## Computed band gaps for crystals that contain gallium

The band gaps shown here for 10 crystals that contain gallium were not measured but calculated, with LDA+SOC as implemented in GPAW 26.7.0. These calculations were performed on structures relaxed in advance with PBEsol. The mean atomic mass given in the table was not a result of the calculations but followed directly from the chemical formula.

| crystal | structure | mean atomic mass (u) | band gap (eV) |
|---|---|---|---|
| AlGa2N3 | P3m1 | 34.74 | 2.49 |
| GaN | wurtzite | 41.87 | 2.08 |
| GaAlP2 | P-4m2 | 39.66 | 1.43 |
| AlGa2P3 | P3m1 | 43.23 | 1.43 |
| Al2GaP3 | P3m1 | 36.10 | 1.41 |
| Ga2BP3 | P3m1 | 40.53 | 0.71 |
| Ga4As3P | Amm2 | 66.83 | 0.52 |
| GaBSb2 | P3m1 | 81.01 | 0.00 |
| Ga3Ni2 | P-3m1 | 65.31 | 0.00 |
| Ga3Sb3As2N4 | P3m1 | 65.03 | 0.00 |

Separating the 4 crystals that contain aluminium from the others gave a mean band gap of 1.69 eV for the former and 0.55 eV for the latter. Crystals with a higher mean atomic mass generally had a smaller band gap. This did not hold for GaN and Al2GaP3. The mean atomic mass of GaN, 41.87 u, exceeded that of Al2GaP3, 36.10 u, but the band gap of GaN was larger, at 2.08 eV against 1.41 eV. The tendency was also broken by AlGa2P3, whose mean atomic mass of 43.23 u was higher than the 40.53 u of Ga2BP3, even though its band gap was larger, at 1.43 eV compared with 0.71 eV for Ga2BP3.